The table lists the substitution energy and maximum gap near the Fermi level of 8 point defects in crystals that contain oxygen, which we calculate with vdW-DF3-opt1 in Quantum ESPRESSO 7.5.

```
crystal   crystal structure                      defect  substitution energy (eV)  max. gap near the Fermi level (eV)
GeO2                 rutile  Te-doped, cell of 24 atoms                     4.524                                0.69
Bi2SeO2              I4/mmm  In-doped, cell of 25 atoms                    -0.007                                0.70
InGaZnO4                R3m  Ir-doped, cell of 49 atoms                     2.915                                1.18
ZnGa2O4              spinel  Bi-doped, cell of 28 atoms                     3.750                                1.51
TiO2               P4_2/mnm   Y-doped, cell of 24 atoms                     1.540                                2.05
SrTiO3               I4/mcm  Mg-doped, cell of 40 atoms                     2.924                                2.16
HfO2               P4_2/nmc  Te-doped, cell of 48 atoms                     8.779                                3.56
BaMoO4               I4_1/a   W-doped, cell of 24 atoms                    -0.678                                4.05
```

We find no clear link between the maximum gap near the Fermi level and the substitution energy in this set. The table places W-doped BaMoO4 at the top in maximum gap near the Fermi level, with 4.05 eV, and Te-doped GeO2 at the bottom, with 0.69 eV.

All defects here carry no charge. Their energies assume that atoms are exchanged with the pure elements.